**Band gap and ionisation energy across films with (010) faces that contain tin**

What follows are the calculated band gap and ionisation energy of 11 films with (010) faces that contain tin. The method was PBE, and the program was VASP. The atomic positions and cells come from an earlier relaxation with PBEsol.

| crystal | crystal structure | film | band gap (eV) | ionisation energy (eV) |
|---|---|---|---|---|
| Si2Ge3Sn(010) | Imm2 | 18.2 Å, H-capped | 0.50 | 4.152 |
| Ge3Sn2Te3Se2(010) | Cm | 4.2 Å | 0.51 | 4.353 |
| SnPb4Se5(010) | R-3m | 8.6 Å | 0.82 | 4.481 |
| Ge4SnTe5(010) | Cm | 8.4 Å | 0.50 | 4.497 |
| Si3Sn(010) | Fmm2 | 9.6 Å, H-capped | 0.75 | 4.519 |
| GeSn4Te2S3(010) | R3m | 8.3 Å | 0.81 | 4.555 |
| Si3Ge3SnC(010) | Cm | 3.8 Å | 0.66 | 4.892 |
| Cd2SnO4(010) | Pbam | 14.9 Å | 0.59 | 5.840 |
| SrSnS3(010) | Pnma | 3.9 Å | 2.63 | 6.511 |
| HfSnO4(010) | – | 10 Å, O at the surface | 1.41 | 6.947 |
| SnSiO4(010) | Cmmm | 16.1 Å | 1.49 | 7.087 |

Crystals with a higher ionisation energy tend to have a larger band gap as well. Cd2SnO4(010) and SnPb4Se5(010) break the pattern. The ionisation energy of Cd2SnO4(010), 5.840 eV, is higher than the 4.481 eV of SnPb4Se5(010). Even so, its band gap is smaller: 0.59 eV against 0.82 eV.